# Calculated change in volume per atom and substitution energy for tin-doped crystals

For 16 tin-doped crystals, we calculated the change in volume per atom and substitution energy with PET-OMat-S in UPET, and the results are collected below.

```
crystal,crystal structure,defect,change in volume (%),substitution energy (eV)
ScAlMgO4,R3m,"Sn-doped, +0.5% biaxial strain in the (0001) plane, cell of 28 atoms",2.770,5.399
SiO2,P6_322,"Sn-doped, cell of 36 atoms",3.421,4.724
W3MoSi8,C2/m,"Sn-doped, cell of 36 atoms",1.906,2.206
LaAsO4,I4_1/a,"Sn-doped, cell of 24 atoms",3.169,1.684
Al3Ga3As4P2,P3m1,"Sn-doped, cell of 36 atoms",1.645,1.480
K5CuSb2,R-3m,"Sn-doped, +1.2% biaxial strain in the (0001) plane, cell of 32 atoms",0.447,1.328
Ga3In2AsN4,P1,"Sn-doped, cell of 30 atoms",2.270,1.176
GaP,wurtzite,"Sn-doped, cell of 36 atoms",1.319,1.099
GaIn3P4,Amm2,"Sn-doped, −0.75% biaxial strain in the (001) plane, cell of 32 atoms",1.016,0.874
AlGaIn2O6,P-6m2,"Sn-doped, cell of 30 atoms",0.828,0.805
In2SbAs,P3m1,"Sn-doped, cell of 36 atoms",0.008,0.699
InBP2,P-4m2,"Sn-doped, cell of 32 atoms",0.187,0.575
Cd,hcp,"Sn-doped, +2% biaxial strain in the (0001) plane, cell of 36 atoms",1.053,0.281
Ga2InN3,P3m1,"Sn-doped, cell of 36 atoms",-0.247,0.070
Mg6GaSb,Pmm2,"Sn-doped, cell of 32 atoms",0.052,-0.056
AgPt3,Cu3Au type,"Sn-doped, cell of 32 atoms",0.466,-1.507
```

- Broadly speaking, crystals whose substitution energy is higher mostly have a larger change in volume per atom too.
- One exception is Sn-doped K5CuSb2 against Sn-doped Cd: Sn-doped K5CuSb2 has the higher substitution energy (1.328 eV against 0.281 eV), yet its change in volume per atom is smaller, at 0.447 % compared with 1.053 %.
- Averaged over the 4 entries that contain oxygen, the change in volume per atom comes to 2.547 %, against 0.844 % for the remaining crystals.
- In this set, Sn-doped Ga2InN3 has the smallest change in volume per atom, at -0.247 %, and Sn-doped SiO2 the largest change in volume per atom, at 3.421 %.

Defect energies here are for neutral defects, with atoms exchanged with the pure elements.